Mean nearest-neighbour distance and density of states near the Fermi level of films that contain lead

The table covers 15 films that contain lead. Their mean nearest-neighbour distance and density of states near the Fermi level were not measured but calculated, using PBEsol as implemented in SIESTA 5.4.2.

| crystal | crystal structure | film | mean nearest-neighbour distance (Å) | DOS within 0.2 eV of the Fermi level (states/eV per atom) |
|---|---|---|---|---|
| RhPb(10-10) | P6/mmm | 6.5 Å | 2.738 | 0.84 |
| Li2AgPb(110) | – | 9 Å, Pb at the surface | 2.780 | 0.39 |
| YSc3Pb2(10-10) | – | 9 Å, Y at the surface | 3.011 | 1.54 |
| GePb2C(11-20) | R3m | 8.2 Å | 2.315 | 0.35 |
| AuSn2Pb2(100) | Aea2 | 10.4 Å | 2.846 | 0.47 |
| Zn3Pb2(10-10) | – | 11 Å, Pb at the surface | 2.586 | 0.31 |
| Hf5Sn6Pb4(0001) | – | 13 Å, Pb at the surface | 2.951 | 0.70 |
| InPb(010) | C2/m | 13.7 Å | 3.255 | 0.52 |
| Li4MgAg2Pb(110) | – | 9 Å, Mg at the surface | 2.762 | 0.35 |
| Sc2Pb(10-10) | – | 9 Å, Sc at the surface | 2.991 | 1.60 |
| PdPb2(101) | I4/mcm | 11.1 Å | 2.863 | 0.48 |
| Sn4Pb(100) | I-4m2 | 7.0 Å | 2.965 | 0.41 |
| Li4Ag2PbSb(110) | – | 9 Å, Sb at the surface | 2.759 | 0.28 |
| NaLi4Ag2Pb(110) | – | 9 Å, Na at the surface | 2.747 | 0.38 |
| Sc3HfPb2(10-10) | – | 9 Å, Hf at the surface | 2.922 | 1.59 |

The mean nearest-neighbour distance was largest for InPb(010) and smallest for GePb2C(11-20), with values of 3.255 Å and 2.315 Å. In most pairs of crystals, the one with the larger mean nearest-neighbour distance also had the higher density of states near the Fermi level.

Not every pair followed it. Sn4Pb(100) had a larger mean nearest-neighbour distance than RhPb(10-10) (2.965 Å against 2.738 Å), but a density of states near the Fermi level of 0.41 states/eV per atom, which was lower than the 0.84 states/eV per atom of RhPb(10-10). A close match in mean nearest-neighbour distance (2.951 Å for Hf5Sn6Pb4(0001), 2.922 Å for Sc3HfPb2(10-10)) did not carry over to the density of states near the Fermi level, which was 0.70 states/eV per atom and 1.59 states/eV per atom respectively.